Calculations with r2SCAN in VASP yield the mean nearest-neighbour distance and density for 9 crystals of three elements. These values make up the table.

| crystal | structure | mean nearest-neighbour distance (Å) | density (g/cm³) |
|---|---|---|---|
| NaLaO2 | R-3m | 2.48 | 5.04 |
| Zr3Si2O10 | C2/m | 1.82 | 4.63 |
| Zn3PbS4 | Pm-3m | 2.67 | 5.82 |
| Sr2SeS | R-3m | 3.07 | 4.06 |
| HfTi5Sn4 | P4/m | 2.77 | 7.49 |
| GaAgTe2 | Ima2 | 2.65 | 5.79 |
| Si3GeO8 | P3m1 | 1.61 | 2.21 |
| Ge2SnS3 | P4/mmm | 2.69 | 4.66 |
| NaZnAs | half-Heusler | 2.71 | 4.44 |

Among these crystals, HfTi5Sn4 reaches the highest density. The crystal with the lowest density is Si3GeO8. The density and the mean nearest-neighbour distance show no clear relation in this table. Averaged over the 3 crystals that contain oxygen, the density is 3.96 g/cm³. For the remaining crystals the mean is 5.38 g/cm³.